Using GPAW with rSCAN, I calculated the band gap and effective electron mass of 11 crystals that contain sodium, as listed below. The geometries came from an earlier relaxation with PBEsol. Unlike the other columns, the mean atomic mass came from the formula alone.

| crystal | mean atomic mass (u) | band gap (eV) | electron mass (mₑ) |
|---|---|---|---|
| NaBiSe2 (R-3m) | 97.48 | 1.4 | 0.20 |
| NaInSe2 (R-3m) | 73.94 | 1.5 | 0.35 |
| NaCl (rock salt) | 29.22 | 5.9 | 0.40 |
| NaLiSi4N6 (Cm) | 18.86 | 5.2 | 0.46 |
| NaH (rock salt) | 12.00 | 4.3 | 0.48 |
| Na4H3Cl (Pm-3m) | 16.30 | 3.9 | 0.49 |
| NaYSe2 (R-3m) | 67.46 | 2.2 | 0.50 |
| Na2Be3S4 (P-6m2) | 22.36 | 2.8 | 0.54 |
| NaAgF2 (R-3m) | 42.21 | 1.9 | 0.57 |
| Na4HCl3 (Pm-3m) | 24.91 | 4.8 | 0.62 |
| NaScSe2 (R-3m) | 56.47 | 1.6 | 0.65 |

The smallest effective electron mass belonged to NaBiSe2 (0.20 mₑ) and the largest effective electron mass to NaScSe2 (0.65 mₑ). In this table the effective electron mass and the mean atomic mass showed no clear relation.